What follows is a table of effective electron mass, effective hole mass and band gap for 6 crystals of space group C2, all of it calculated with PBEsol in GPAW. The structures themselves come from an earlier relaxation with r2SCAN.

| crystal | electron mass (mₑ) | hole mass (mₑ) | band gap (eV) |
|---|---|---|---|
| Al2Ga3Sb5 | 0.03 | 0.08 | 0.5 |
| V4WMoO16 | 0.85 | 1.86 | 0.6 |
| Al2B3Sb5 | 0.30 | 0.18 | 0.7 |
| AlGa2In2P5 | 0.13 | 0.21 | 1.3 |
| Li2In2SeS3 | 0.26 | 0.56 | 2.0 |
| SiGe3O8 | 0.53 | 2.60 | 3.8 |

Of all the crystals in the table, SiGe3O8 has the largest band gap, 3.8 eV. The smallest band gap, 0.5 eV, belongs to Al2Ga3Sb5. I see a general tendency for the effective hole mass to be larger when the band gap is larger. It is a tendency, not a law. AlGa2In2P5 and V4WMoO16 break the pattern. With 1.3 eV, AlGa2In2P5 has the larger band gap (against 0.6 eV for V4WMoO16), while its effective hole mass of 0.21 mₑ is smaller than the 1.86 mₑ of V4WMoO16. Averaging the band gap gives 0.8 eV for the 3 crystals that contain aluminium and 2.1 eV for all the others.